Calculated maximum atomic spin moment and band gap of crystals of three elements

The table below gives maximum atomic spin moment and band gap for 18 crystals of three elements, calculated with HSE06 using the unnamed plane-wave code. The atomic positions and cell shapes were taken from a prior relaxation with r2SCAN.

```
crystal    structure  max. spin moment of an atom (μB)  band gap (eV)
MnCd3Se4        Pmm2                             4.392           1.79
FeSbO4         I-4m2                             4.010           4.04
In2FeF4       I4/mmm                             3.521           0.00
FeCo4Ni4      I4/mmm                             3.333           0.00
Th2MnN3         Immm                             2.764           0.00
Ga2CoO4       spinel                             2.525           3.32
Al4FeOs       Pmc2_1                             2.505           0.00
Nb4VSe8     P6_3/mmc                             1.944           0.00
NbV3Se8         C2/m                             1.797           0.00
NiAuF6           P-3                             1.735           0.00
Ba6Ni5O15        R32                             1.729           2.49
NiMoO3           R-3                             1.645           0.00
NbVO4         I4_1md                             1.512           2.32
VWO4          P2_1/m                             1.300           0.00
Sr3Ru2O7      I4/mmm                             1.261           0.00
NbNiO4          P2/c                             0.910           1.61
VSnO4           Cmmm                             0.881           2.75
LuMoO4          Cmmm                             0.624           1.70
```

Sorting by maximum atomic spin moment does not put the crystals in any recognisable order of band gap. With maximum atomic spin moments of 1.735 μB and 1.729 μB, NiAuF6 and Ba6Ni5O15 are nearly alike in this respect. Their band gaps, however, are 0.00 eV and 2.49 eV. Of the crystals listed, MnCd3Se4 has the largest maximum atomic spin moment (4.392 μB) and LuMoO4 the smallest (0.624 μB).